For 13 films with (001) faces, I calculated the density of states near the Fermi level and mean nearest-neighbour distance with PBE in the unnamed plane-wave code. The results are in the table below.

| crystal | crystal structure | film | DOS within 0.2 eV of the Fermi level (states/eV per atom) | mean nearest-neighbour distance (Å) |
|---|---|---|---|---|
| W(001) | bcc | 15.9 Å | 0.8 | 2.71 |
| Co2PtSi6(001) | Immm | 17.3 Å | 0.4 | 2.33 |
| Hf2Cd(001) | I4/mmm | 6.9 Å | 2.1 | 3.10 |
| TiC(001) | rock salt | 6.4 Å | 0.2 | 2.13 |
| TiCu2W(001) | – | 12 Å, W at the surface | 0.9 | 2.60 |
| Ti6CN5(001) | Cmmm | 19.2 Å | 0.4 | 2.10 |
| RuW2Mo(001) | – | 9 Å, Ru at the surface | 1.1 | 2.63 |
| GaPt(001) | P2_13 | 7.5 Å | 0.3 | 2.57 |
| Pd2SiGe(001) | P2_1 | 16.1 Å | 0.3 | 2.45 |
| PtRu2(001) | Immm | 12.4 Å | 1.5 | 2.65 |
| Hf2TiCN2(001) | I4/mmm | 6.9 Å | 0.3 | 2.18 |
| ZrSi2(001) | Cmcm | 5.5 Å | 0.5 | 2.54 |
| FeSb2(001) | – | 8 Å, Fe at the surface | 0.9 | 2.52 |

Crystals with a higher density of states near the Fermi level tend, on the whole, to have a larger mean nearest-neighbour distance as well. An exception can be seen in Co2PtSi6(001), whose density of states near the Fermi level (0.4 states/eV per atom) is higher than that of GaPt(001) (0.3 states/eV per atom), while its mean nearest-neighbour distance (2.33 Å) is smaller than that of GaPt(001) (2.57 Å). In the table, Hf2Cd(001) has the largest mean nearest-neighbour distance and Ti6CN5(001) the smallest mean nearest-neighbour distance, with values of 3.10 Å and 2.10 Å respectively.